The table below lists the density of states near the Fermi level and mean nearest-neighbour distance of 10 crystals that contain oxygen. All values were calculated with PBE in VASP.

| crystal | DOS within 0.2 eV of the Fermi level (states/eV per atom) | mean nearest-neighbour distance (Å) |
|---|---|---|
| SnPbSeO2 (P4/mmm) | 0.119 | 2.3871 |
| Ba2RuO4 (I4/mmm) | 0.497 | 2.2395 |
| NdTiSO2 (P4/mmm) | 0.924 | 2.2346 |
| CaZrNbPbO6 (F-43m) | 0.335 | 2.1998 |
| LuAg2RuO4 (C2/m) | 0.425 | 2.1021 |
| MnFeBi2O6 (P4/mmm) | 0.375 | 2.0897 |
| YFeO3 (R3c) | 0.655 | 2.0211 |
| HfVO4 (I-4m2) | 0.583 | 1.9693 |
| Mg2ZnCuO4 (Amm2) | 0.472 | 1.9580 |
| Li4MoO4 (I4/m) | 0.284 | 1.9286 |

Within this set of crystals, density of states near the Fermi level and mean nearest-neighbour distance showed no clear connection. Of all the crystals in the table, NdTiSO2 had the highest density of states near the Fermi level (0.924 states/eV per atom), and SnPbSeO2 had the lowest density of states near the Fermi level (0.119 states/eV per atom).